## Crystals of two elements: bulk modulus, elastic constant C33, elastic constant C13 and Debye temperature

Each of the 16 crystals of two elements below appears with its bulk modulus, elastic constant C33, elastic constant C13 and Debye temperature. The values come from calculations with PBEsol in VASP.

| crystal | structure | bulk modulus (GPa) | C33 (GPa) | C13 (GPa) | elastic Debye temperature (K) |
|---|---|---|---|---|---|
| WB | I4_1/amd | 362.2 | 608 | 243.9 | 564.8 |
| W3Mo | P4/mmm | 314.5 | 536 | 203.8 | 391.7 |
| TaNb6 | I4/mmm | 187.2 | 269 | 147.7 | 238.5 |
| In2Cu | CdI2 type | 62.8 | 132 | 51.9 | 176.5 |
| Ni7Si4 | P-6m2 | 207.2 | 341 | 108.2 | 474.0 |
| SiS2 | P3_221 | 34.9 | 112 | 14.5 | 318.1 |
| GaF3 | R-3c | 39.9 | 133 | 36.0 | 455.2 |
| CaCd2 | P6_3/mmc | 49.4 | 106 | 26.7 | 253.5 |
| Ir3Ge | I4/mcm | 314.3 | 501 | 229.7 | 352.7 |
| Ag3Pt | P6_3/mmc | 152.3 | 248 | 103.0 | 244.5 |
| In2O3 | R-3 | 130.8 | 164 | 74.0 | 413.9 |
| NbGe2 | I4/mmm | 155.9 | 337 | 79.2 | 506.7 |
| Sc2O3 | R-3c | 186.3 | 253 | 119.3 | 678.3 |
| Co2Mo | P6_3/mmc | 298.6 | 528 | 181.2 | 538.0 |
| Pd3Mo | I4/mmm | 244.5 | 343 | 191.7 | 405.0 |
| Ti3N | P6_322 | 168.5 | 316 | 101.9 | 550.6 |

On the whole, the bulk modulus grows with the elastic constant C13: where the elastic constant C13 is higher, the bulk modulus is mostly higher too. One exception involves TaNb6 and Ni7Si4. Although TaNb6 has the higher elastic constant C13, with 147.7 GPa against 108.2 GPa, its bulk modulus of 187.2 GPa is lower than that of Ni7Si4, 207.2 GPa.

Averaged over the 3 crystals that contain molybdenum, the bulk modulus comes to 285.9 GPa, compared with 157.8 GPa for the rest. The bulk modulus ranges from 34.9 GPa for SiS2 to 362.2 GPa for WB.